Calculated with RPBE+D3 in GPAW 26.7.0: mean nearest-neighbour distance, density of states near the Fermi level and density of 8 crystals that contain gallium.

```
crystal          structure  mean nearest-neighbour distance (Å)  DOS within 0.2 eV of the Fermi level (states/eV per atom)  density (g/cm³)
Ga2Au         antifluorite                                2.665                                                      0.318             9.59
GaSe             rock salt                                2.758                                                      0.433             5.89
GaIn2P3              P-3m1                                2.676                                                      0.516             5.52
AlGa2SbAs2N2          P3m1                                2.110                                                      0.210             5.39
AlGa2InAs2N2          P3m1                                2.170                                                      0.182             5.21
AlGa2BAs2N2           P3m1                                1.946                                                      0.080             4.93
GaP              rock salt                                2.580                                                      0.553             4.87
GaSe           zinc blende                                2.670                                                      0.716             4.21
```

Mostly, the mean nearest-neighbour distance is larger in crystals whose density of states near the Fermi level is higher. Against the trend, GaP has a higher density of states near the Fermi level than GaSe (rock salt), 0.553 states/eV per atom against 0.433 states/eV per atom, and a mean nearest-neighbour distance that is smaller, 2.580 Å against 2.758 Å. Mean density of states near the Fermi level: 0.157 states/eV per atom for the 3 crystals that contain aluminium, 0.507 states/eV per atom for the others.